**Calculated density, mean nearest-neighbour distance and lattice parameter c for crystals of space group P-6**

For 9 crystals of space group P-6, the density, mean nearest-neighbour distance and lattice parameter c were obtained from rev-vdW-DF2 calculations carried out in VASP 6.6.1, and the results are compiled below. The values of the mean atomic mass are derived from the composition alone and are not results of the calculations.

| crystal | density (g/cm³) | mean nearest-neighbour distance (Å) | c (Å) | mean atomic mass (u) |
|---|---|---|---|---|
| AlIn2B3As6 | 4.443 | 2.109 | 7.20 | 61.5 |
| ZrWN2 | 10.723 | 2.102 | 5.86 | 75.8 |
| ZrMoN2 | 7.638 | 2.099 | 5.84 | 53.8 |
| TaVN2 | 10.472 | 2.041 | 5.56 | 65.0 |
| ZrCrN2 | 6.588 | 2.013 | 5.68 | 42.8 |
| AlIn2B3P6 | 3.182 | 2.010 | 7.09 | 39.6 |
| Ga3In2BN6 | 4.689 | 1.758 | 7.05 | 44.5 |
| GaIn2B3N6 | 4.322 | 1.605 | 7.02 | 34.7 |
| AlIn2B3N6 | 4.048 | 1.601 | 6.78 | 31.1 |

The lattice parameters c range from 5.56 Å for TaVN2 to 7.20 Å for AlIn2B3As6. A broad inverse correlation between lattice parameter c and density is observed, with a larger lattice parameter c mostly going together with a lower density. One counterexample is found in AlIn2B3As6, whose lattice parameter c is larger than that of AlIn2B3N6 (7.20 Å against 6.78 Å) while its density is higher (4.443 g/cm³ against 4.048 g/cm³). Similar lattice parameters c are obtained for ZrWN2 and ZrMoN2 (5.86 Å against 5.84 Å), whereas their densities are clearly distinct (10.723 g/cm³ against 7.638 g/cm³).